Values of change in volume per atom, distance to the site's neighbours and substitution energy across point defects in crystals that contain indium

The table below holds the change in volume per atom, distance to the site's neighbours and substitution energy of 10 point defects in crystals that contain indium, obtained from SevenNet-0 calculations performed in SevenNet 0.13.0.

| crystal | crystal structure | defect | change in volume (%) | mean distance to neighbours (Å) | substitution energy (eV) |
|---|---|---|---|---|---|
| Al5In3Sb8 | Pm | As-doped, cell of 32 atoms | −1.650 | 2.5716 | −0.3 |
| Sc3In | Cu3Au type | Zn-doped, cell of 32 atoms | −0.868 | 3.1622 | 0.8 |
| Zr2InC | P6_3/mmc | Ga-doped, cell of 32 atoms | −0.783 | 3.2529 | −0.1 |
| InCuSiSe4 | I-4 | Ga-doped, cell of 35 atoms | −0.218 | 2.4438 | −0.2 |
| Al2InN3 | Cm | O-doped, cell of 36 atoms | −0.164 | 2.0448 | −3.0 |
| In2CdO4 | spinel | N-doped, cell of 28 atoms | 0.487 | 2.1907 | 4.5 |
| InMo3Se3 | P6_3/m | Sb-doped, cell of 28 atoms | 1.334 | 2.8373 | 1.2 |
| Sc2InN3 | P-3m1 | Pb-doped, +3% biaxial strain in the (0001) plane, cell of 24 atoms | 1.623 | 2.4391 | 1.9 |
| In2Ge2O7 | C2/m | Bi-doped, cell of 33 atoms | 2.933 | 2.1126 | 3.6 |
| ScInSiGeO7 | P1 | P-doped, cell of 33 atoms | 3.193 | 2.1603 | 4.7 |

The substitution energy spans from −3.0 eV for O-doped Al2InN3 to 4.7 eV for P-doped ScInSiGeO7. A larger change in volume per atom mostly goes with a higher substitution energy.

O-doped Al2InN3 departs from this trend: its change in volume per atom of −0.164 % exceeds the −0.868 % of Zn-doped Sc3In, yet its substitution energy of −3.0 eV is lower than the 0.8 eV of Zn-doped Sc3In. Likewise, Pb-doped Sc2InN3 combines a larger change in volume per atom than N-doped In2CdO4 (1.623 % vs. 0.487 %) with a lower substitution energy (1.9 eV vs. 4.5 eV). The 3 crystals that contain oxygen have a mean substitution energy of 4.3 eV, the others one of 0.0 eV.

Each defect is neutral. The reference for exchanged atoms is the corresponding pure element.